Work function and net spin moment per atom for films that contain cobalt

We calculated the work function and net spin moment per atom of 17 films that contain cobalt with PW91, using SIESTA. The values are collected below. The geometries used here were relaxed with PBEsol in a separate step.

```
crystal             crystal structure                     film  work function (eV)  net moment per atom (μB)
InFeCo2(110)                  Heusler                    4.2 Å               4.385                      1.38
CoCuAg2(010)                     C2/m                    6.7 Å               4.134                      0.44
Fe2CoRh(110)                   P4/mmm                    8.2 Å               4.567                      2.16
Co3Ni3Pd2Pt(11-20)                  –   8 Å, Pt at the surface               4.456                      0.99
FeCoNi2(110)                     Pmmm                    6.0 Å               4.880                      1.47
FeCo3Ni3Pd2(11-20)                  –   8 Å, Fe at the surface               3.780                      1.27
Fe3Co(110)                     P4/mmm                    5.9 Å               4.598                      2.44
Mn2CoNi(110)                   P4/mmm                    8.1 Å               4.404                      2.11
CoNiPt2(110)                     Pmmm                    6.4 Å               5.245                      0.90
KMnCoAs2(100)                   I-4m2                    7.6 Å               3.581                      0.61
CoNiPd(11-20)                       –   8 Å, Pd at the surface               4.249                      0.97
Mn3Co2O5(001)                       –  11 Å, Co at the surface               3.774                      1.85
InCo3Ni3Pd2(11-20)                  –   8 Å, In at the surface               3.973                      0.85
MnCoNi2B2(110)                   Fmm2                    7.2 Å               4.248                      0.63
TiGaCo2(110)                        –   8 Å, Ga at the surface               4.630                      0.13
BaCo2As2(101)                  I4/mmm                    7.4 Å               3.449                      0.00
CoIr2(0001)                 CdI2 type                   19.1 Å               5.264                      0.59
```

The work function varies without a clear pattern when the crystals are ordered by net spin moment per atom. CoIr2(0001) has the largest work function, at 5.264 eV. BaCo2As2(101) has the smallest, at 3.449 eV.